# Table: minimum direct gap and volume per atom for crystals of space group R3m

For 12 crystals of space group R3m, the minimum direct gap and volume per atom were calculated with r2SCAN in VASP 6.6.1, and the results are collected below. The mean atomic mass is listed for reference. It was not computed. It is fixed by the formula.

| crystal | minimum direct gap (eV) | volume per atom (Å³) | mean atomic mass (u) |
|---|---|---|---|
| LiHO | 5.55 | 7.589 | 7.98 |
| KNO3 | 3.52 | 14.927 | 20.22 |
| ZrSnPb2O6 | 3.48 | 14.277 | 72.03 |
| ZnSiO3 | 3.17 | 9.393 | 28.29 |
| SrSbH | 1.78 | 26.691 | 70.13 |
| GaSiP | 1.65 | 20.176 | 42.93 |
| ZrSi3GeSnN8 | 1.41 | 10.304 | 34.21 |
| Ti4NiPt3Ge4 | 1.34 | 16.905 | 93.83 |
| ZnSiN2 | 1.14 | 10.483 | 30.37 |
| Ga2B3As5 | 0.62 | 17.183 | 54.65 |
| AlGa4Sb5 | 0.51 | 29.002 | 91.47 |
| Tl3Se3N | 0.39 | 26.636 | 123.44 |

The mean atomic mass and the volume per atom tend to rise together in this table. A crystal with a higher mean atomic mass will most often have a larger volume per atom. A few may break the pattern. Not every pair follows the trend. For ZrSnPb2O6 the mean atomic mass is 72.03 u and the volume per atom is 14.277 Å³. For GaSiP they are 42.93 u and 20.176 Å³. So ZrSnPb2O6 has the higher mean atomic mass, but its volume per atom is smaller. Look at the 4 crystals that contain oxygen. On average their volume per atom is 11.546 Å³. For all the others it is 19.672 Å³. Which crystal has the largest volume per atom? It is AlGa4Sb5, at 29.002 Å³. The smallest belongs to LiHO, at 7.589 Å³. A word of caution. These calculations do not show whether a crystal can be made. Some of the crystals here exist only on paper.